**Computed values for films that contain gallium: electron affinity, band gap and mean nearest-neighbour distance**

The electron affinity, band gap and mean nearest-neighbour distance of 18 films that contain gallium are shown below. They were computed with VASP 6.6.1 at the PBE level.

| crystal | crystal structure | film | electron affinity (eV) | band gap (eV) | mean nearest-neighbour distance (Å) |
|---|---|---|---|---|---|
| Al6Ga4Sb5As5(100) | – | 8 Å, Sb at the surface | 4.0 | 0.593 | 2.498 |
| GaInP2(11-20) | P3m1 | 6.1 Å | 4.4 | 1.122 | 2.407 |
| GaAl3N4(010) | Cm | 6.3 Å | 3.4 | 2.461 | 1.839 |
| Al2GaAs2P(100) | I-4m2 | 8.0 Å | 4.2 | 1.128 | 2.411 |
| GaInO3(100) | C2/m | 19.4 Å | 5.1 | 1.535 | 1.928 |
| Al2Ga3Sb5(100) | I-4m2 | 4.4 Å | 4.0 | 0.998 | 2.645 |
| GaInN2(11-20) | R3m | 6.8 Å | 4.5 | 0.806 | 1.963 |
| AlGaAg2O4(11-20) | P-3m1 | 7.4 Å | 4.3 | 1.012 | 1.938 |
| Ga3InAs4(010) | Cm | 6.2 Å | 4.3 | 0.910 | 2.496 |
| AlGaInN3(11-20) | P3m1 | 6.6 Å | 4.3 | 1.086 | 1.909 |
| Al2GaSb2As(11-20) | P3m1 | 4.3 Å | 3.7 | 1.501 | 2.536 |
| GaAlN2(100) | Pmn2_1 | 9.5 Å | 3.5 | 2.308 | 1.871 |
| GaIn4Sb3As2(11-20) | R3m | 6.8 Å | 4.3 | 0.410 | 2.705 |
| Al2GaIn2As5(11-20) | R3m | 4.2 Å | 3.6 | 1.712 | 2.486 |
| Al3Ga2Sb2As3(010) | Cm | 6.3 Å | 4.8 | 0.234 | 2.519 |
| GaN(10-10) | wurtzite | 8.4 Å | 4.2 | 1.484 | 1.892 |
| AlGaBiSb(11-20) | R3m | 9.0 Å | 3.8 | 0.569 | 2.712 |
| Ga5Sb2As3(100) | C2 | 18.8 Å | 3.7 | 0.671 | 2.546 |

The table shows a tendency. The larger the band gap, the smaller the mean nearest-neighbour distance, in most cases. The tendency does not hold for Al2GaSb2As(11-20) and GaInN2(11-20). The band gap of Al2GaSb2As(11-20) is larger: 1.501 eV against 0.806 eV. But its mean nearest-neighbour distance is larger: 2.536 Å against 1.963 Å.